# Crystals that contain arsenic compared by Fermi velocity, formation energy and density of states near the Fermi level

Given: the Fermi velocity, formation energy and density of states near the Fermi level of 7 crystals that contain arsenic, as calculated with PBE in GPAW. The mean atomic mass follows directly from the formula and is not a calculated value.

| crystal | mean atomic mass (u) | mean Fermi velocity (×10⁵ m/s) | formation energy (eV/atom) | DOS within 0.2 eV of the Fermi level (states/eV per atom) |
|---|---|---|---|---|
| CdAs (zinc blende) | 94 | 5.41 | 0.183 | 0.854 |
| SnPbBiAs (R3m) | 152 | 6.95 | 0.148 | 0.435 |
| GaAlAs2 (P4/mmm) | 62 | 6.45 | −0.118 | 0.528 |
| NiAs2 (fluorite) | 70 | 5.44 | −0.128 | 0.322 |
| PtAs2 (CdI2 type) | 115 | 10.15 | −0.180 | 0.459 |
| TaAs2 (I4/mmm) | 110 | 8.67 | −0.242 | 0.467 |
| Al2AsP (R-3m) | 40 | 7.09 | −0.278 | 0.327 |

Where the Fermi velocity is higher, the formation energy tends to be lower. SnPbBiAs breaks this tendency: its Fermi velocity is higher than that of NiAs2 (6.95 ×10⁵ m/s against 5.44 ×10⁵ m/s), yet its formation energy is higher (0.148 eV/atom against −0.128 eV/atom). Compare PtAs2 with Al2AsP as well. The Fermi velocity of PtAs2 is higher (10.15 ×10⁵ m/s versus 7.09 ×10⁵ m/s), while its formation energy is higher (−0.180 eV/atom versus −0.278 eV/atom), which is another exception. CdAs has the highest formation energy in the table, 0.183 eV/atom. Al2AsP has the lowest formation energy, −0.278 eV/atom. The Fermi velocity of CdAs, 5.41 ×10⁵ m/s, is close to that of NiAs2, 5.44 ×10⁵ m/s. The formation energy is not: 0.183 eV/atom for CdAs, −0.128 eV/atom for NiAs2.